For 7 crystals of space group F-43m, the density and volume per atom were calculated at the SevenNet-0 level using SevenNet. The results are collected in the following table. The mean atomic mass follows from the formula alone and is not computed.

<table>
<tr><th>crystal</th><th>density (g/cm³)</th><th>mean atomic mass (u)</th><th>volume per atom (Å³)</th></tr>
<tr><td>HfRu5</td><td>12.3</td><td>114.0</td><td>15.373</td></tr>
<tr><td>NaEuHfWO6</td><td>7.9</td><td>63.3</td><td>13.385</td></tr>
<tr><td>BeFeNiSi</td><td>6.5</td><td>37.9</td><td>9.710</td></tr>
<tr><td>CaZrNbPbO6</td><td>6.2</td><td>52.7</td><td>14.140</td></tr>
<tr><td>MgIn4CdO8</td><td>6.2</td><td>51.7</td><td>13.934</td></tr>
<tr><td>K2ZrZnS4</td><td>2.0</td><td>45.4</td><td>38.525</td></tr>
<tr><td>CaSO4</td><td>1.5</td><td>22.7</td><td>25.786</td></tr>
</table>

As a rule, though not without exception, a crystal with a higher mean atomic mass also has a higher density. An exception: CaZrNbPbO6 has a higher mean atomic mass than BeFeNiSi (52.7 u and 37.9 u), but the density of CaZrNbPbO6, 6.2 g/cm³, is lower than that of BeFeNiSi, 6.5 g/cm³. The heavier atoms of CaZrNbPbO6 would raise its density, but its volume per atom of 14.140 Å³, compared with 9.710 Å³ for BeFeNiSi, lowers it by more. Hence CaZrNbPbO6 is the less dense of the two. At one end of the density range stands HfRu5 with 12.3 g/cm³. At the other end stands CaSO4 with 1.5 g/cm³.